### Point defects in crystals that contain hydrogen: change in volume per atom and distance to the site's neighbours

Calculations with PET-OMat-S, performed in UPET 0.3.1, provide the change in volume per atom and distance to the site's neighbours of the 17 point defects in crystals that contain hydrogen gathered in the following table.

| crystal | crystal structure | defect | change in volume (%) | mean distance to neighbours (Å) |
|---|---|---|---|---|
| AlH3 | Pnnm | 16.7% Ge | 3.339 | 1.7356 |
| CrH2 | fluorite | Sn-doped, cell of 24 atoms | 14.029 | 2.3177 |
| TiH2 | fluorite | Hf-doped, cell of 48 atoms | 1.595 | 2.0003 |
| BaH2 | Pnma | Sr-doped, cell of 24 atoms | -2.620 | 2.7038 |
| HfTiH4 | R-3m | 14.3% Zr | 0.456 | 2.0448 |
| CaH2 | Pnma | Bi-doped, cell of 24 atoms | 1.281 | 2.5367 |
| Mg2OsH6 | Fm-3m | Li-doped, cell of 72 atoms | -0.194 | 2.3302 |
| KVH3 | cubic perovskite | Cr-doped, cell of 40 atoms | -0.321 | 1.9203 |
| Li2H2SeO5 | P2_1 | 12.5% Hg | 3.094 | 2.4618 |
| SrAlSnH | P3m1 | P-doped, cell of 36 atoms | -2.058 | 2.4859 |
| NaHO | P2_1/m | 25% F, +0.75% biaxial strain in the (010) plane | -0.001 | 1.5515 |
| Ba2CuH6 | Cmce | 8.33% O | 1.958 | 1.9181 |
| InH2F | P4/mmm | Hg-doped, cell of 32 atoms | 0.202 | 1.8390 |
| LiAlH4 | P-43m | Cd-doped, cell of 48 atoms | 2.876 | 1.8461 |
| ZrTiH2 | Pmmm | W-doped, cell of 32 atoms | -0.924 | 1.8455 |
| SrLiTiH6 | F-43m | Ni-doped, cell of 36 atoms | -4.073 | 1.7693 |
| LiH | rock salt | Pb-doped, cell of 54 atoms | 6.577 | 2.3036 |

For these crystals, the change in volume per atom and the distance to the site's neighbours appear to vary independently of one another.